Calculated values of bulk modulus, volume per atom and elastic constant C11 for 17 crystals that contain gallium follow. All runs used PET-MAD-S 1.6 in UPET 0.3.1.

```
crystal            bulk modulus (GPa)  volume per atom (Å³)  C11 (GPa)
Na2Ga3 (I4/mmm)                  32.5                  23.0      82.15
Ga2InBi3 (P3m1)                  38.9                  34.2      72.12
Ga3In2Sb5 (R3m)                  45.0                  31.4      81.79
LiGaS2 (I-42d)                   46.5                  20.0      66.29
Ga2In2Sb3P (R3m)                 47.3                  29.8      77.07
Al3GaSb4 (P-43m)                 50.4                  29.4      73.77
GaIn6Sb2As5 (R3m)                51.6                  29.4      86.31
GaIn2As2P (P3m1)                 60.5                  25.6     104.24
AlGa4InAs6 (P3m1)                62.6                  23.8     115.18
GaAlAs2 (R3m)                    66.5                  22.9     128.06
Al2GaIn2P5 (R3m)                 72.8                  22.5     131.03
AlGa3TlP5 (R3m)                  74.0                  21.7     135.82
Sc3GaC (Pm-3m)                  108.6                  17.7     254.98
GaInO3 (R3)                     160.2                  11.5     336.59
AlGa3In4N8 (P-4)                164.1                  13.2     226.81
Ta3V3GaGe (R3)                  164.3                  15.3     251.55
AlGaInN3 (I4mm)                 192.0                  10.9     522.96
```

The highest bulk modulus belongs to AlGaInN3, the lowest to Na2Ga3. The elastic constant C11 tends to be higher where the bulk modulus is higher. LiGaS2 runs against this: its bulk modulus is higher than that of Na2Ga3 (46.5 GPa against 32.5 GPa), but its elastic constant C11 is lower (66.29 GPa against 82.15 GPa).